Listed below are the formation energy, volume per atom and density of 16 crystals that contain tantalum, as calculated in SevenNet with SevenNet-0. Whereas the other quantities were calculated, the mean atomic mass is fixed by the chemical formula.

| crystal | formation energy (eV/atom) | mean atomic mass (u) | volume per atom (Å³) | density (g/cm³) |
|---|---|---|---|---|
| TaSbSe5 (Cmcm) | −0.09 | 99.7 | 49.8 | 3.32 |
| Ta2S5 (Cmmm) | −0.72 | 74.6 | 24.9 | 4.97 |
| CsTaTe3 (P6_3/mmc) | −0.65 | 139.3 | 38.8 | 5.97 |
| TaAlO4 (Cmc2_1) | −2.75 | 45.3 | 12.2 | 6.15 |
| HfTi2TaO8 (C2/m) | −3.11 | 48.6 | 11.6 | 6.95 |
| La2TaSbO8 (Cm) | −2.85 | 59.0 | 14.0 | 6.98 |
| TaPb2BiO6 (Amm2) | −1.74 | 90.0 | 17.7 | 8.43 |
| Ta2PdO6 (P-42_1m) | −2.25 | 62.7 | 12.3 | 8.45 |
| TaNb3N4 (Pmm2) | −1.00 | 64.5 | 11.1 | 9.68 |
| TaMnFe4 (P6_3mc) | −0.13 | 76.5 | 12.3 | 10.30 |
| TaNbC (R3m) | −0.57 | 95.3 | 14.2 | 11.13 |
| TaAs (I4_1md) | −0.48 | 127.9 | 17.7 | 12.01 |
| Hf6TaNbC8 (C2/m) | −0.92 | 90.1 | 12.2 | 12.23 |
| Hf2TaWC4 (C2/m) | −0.67 | 96.2 | 11.6 | 13.75 |
| TaW2C3 (P-6m2) | −0.12 | 97.4 | 11.0 | 14.74 |
| TaWN2 (P-3m1) | −0.58 | 98.2 | 10.5 | 15.47 |

A tendency can be observed for the volume per atom to be smaller in crystals whose density is higher, though not without exceptions. TaAs departs from this tendency: its density is higher than that of HfTi2TaO8 (12.01 g/cm³ against 6.95 g/cm³), yet its volume per atom is larger (17.7 Å³ against 11.6 Å³).

The greater density of TaAs compared with HfTi2TaO8 follows entirely from its heavier atoms. The mean atomic mass of TaAs is 127.9 u, whereas that of HfTi2TaO8 is 48.6 u, and this difference outweighs the larger volume per atom of TaAs, since density equals mean atomic mass divided by volume per atom. The same irregularity appears for TaNbC relative to TaAlO4. Here TaNbC has the higher density of the two, with 11.13 g/cm³ against 6.15 g/cm³, and yet its volume per atom is larger, amounting to 14.2 Å³ as against 12.2 Å³ for TaAlO4. Despite occupying more volume per atom, TaNbC is denser than TaAlO4. Density being the ratio of mean atomic mass to volume per atom, the explanation lies in the masses: the atoms of TaNbC average 95.3 u, while those of TaAlO4 average 45.3 u. The highest density in the table belongs to TaWN2, at 15.47 g/cm³, while the lowest is that of TaSbSe5, at 3.32 g/cm³. The mean density is 14.65 g/cm³ for the 3 crystals that contain tungsten and 8.20 g/cm³ for those that do not. These results do not indicate whether all of the crystals can be made. Some of them remain purely theoretical.